Calculated mean nearest-neighbour distance, work function and density of states near the Fermi level of films that contain lutetium

Calculations with PBEsol in the unnamed code supplied the mean nearest-neighbour distance, work function and density of states near the Fermi level of the 11 films that contain lutetium shown in the table.

```
crystal                crystal structure                     film  mean nearest-neighbour distance (Å)  work function (eV)  DOS within 0.2 eV of the Fermi level (states/eV per atom)
Lu2AlGaB8(010)                      Amm2                   13.8 Å                               1.9516                 4.3                                                       0.27
Ba2LuCu3O6(101)                   P4/mmm                    7.2 Å                               2.0053                 3.4                                                       0.45
LuS(001)                       rock salt                   10.6 Å                               2.6058                 2.5                                                       0.46
LuYS2(001)                             –   11 Å, Y at the surface                               2.6705                 2.5                                                       0.48
La3Lu2Pt10Si5Ge5(010)                  –  11 Å, Lu at the surface                               2.5585                 4.5                                                       0.50
LuZrS2(001)                            –  11 Å, Zr at the surface                               2.5990                 3.3                                                       0.53
LuScS2(001)                            –  11 Å, Sc at the surface                               2.5741                 2.9                                                       0.61
Lu4Zn2CuIr(10-10)                   R-3m                    4.1 Å                               2.7152                 3.2                                                       0.84
LaLu(11-20)                            –  11 Å, La at the surface                               3.4005                 2.9                                                       1.71
La2Lu3Sc(11-20)                        –  11 Å, Sc at the surface                               3.3384                 3.3                                                       1.87
Lu3Y2(0001)                            –   13 Å, Y at the surface                               3.3537                 3.4                                                       2.16
```

In most pairs of crystals, the one whose mean nearest-neighbour distance is larger also has the higher density of states near the Fermi level. Take LuYS2(001) and LuScS2(001). The mean nearest-neighbour distance of LuYS2(001) is larger, 2.6705 Å against 2.5741 Å, but its density of states near the Fermi level, 0.48 states/eV per atom, is lower than that of LuScS2(001), 0.61 states/eV per atom. The mean nearest-neighbour distance is largest for LaLu(11-20), with 3.4005 Å, and smallest for Lu2AlGaB8(010), with 1.9516 Å.